The table lists distance to the site's neighbours, density of states near the Fermi level and change in volume per atom for 8 point defects in crystals that contain lithium, calculated with PBE in VASP 6.6.1.

| crystal | crystal structure | defect | mean distance to neighbours (Å) | DOS within 0.4 eV of the Fermi level (states/eV per atom) | change in volume (%) |
|---|---|---|---|---|---|
| Li | bcc | Hf-doped, cell of 54 atoms | 3.03 | 0.53 | −1.1 |
| LiAg | R-3m | Zn-doped, cell of 32 atoms | 2.84 | 0.34 | −0.3 |
| LiC6 | P6/mmm | N-doped, cell of 28 atoms | 1.44 | 0.16 | 0.2 |
| LiIn2Cu3 | P-3m1 | 16.7% Ag | 2.78 | 0.38 | 3.4 |
| LiPt2 | cubic Laves | 25% Bi | 3.20 | 0.50 | 4.0 |
| Li2ZrRh4Bi | R-3m | 25% Ag | 3.05 | 0.44 | 6.7 |
| Li2F | CdI2 type | C-doped, cell of 27 atoms | 2.01 | 0.19 | 7.0 |
| LiTiO2 | I4_1/amd | 12.5% Pb | 2.35 | 0.42 | 8.9 |

Of all entries, N-doped LiC6 shows the lowest density of states near the Fermi level, 0.16 states/eV per atom, and Hf-doped Li the highest density of states near the Fermi level, 0.53 states/eV per atom. As a rule, where the density of states near the Fermi level is higher, the distance to the site's neighbours is larger too. Exceptions exist, among them LiTiO2 with 12.5% Pb and Zn-doped LiAg. The density of states near the Fermi level of LiTiO2 with 12.5% Pb is higher (0.42 states/eV per atom versus 0.34 states/eV per atom), while its distance to the site's neighbours is smaller (2.35 Å versus 2.84 Å).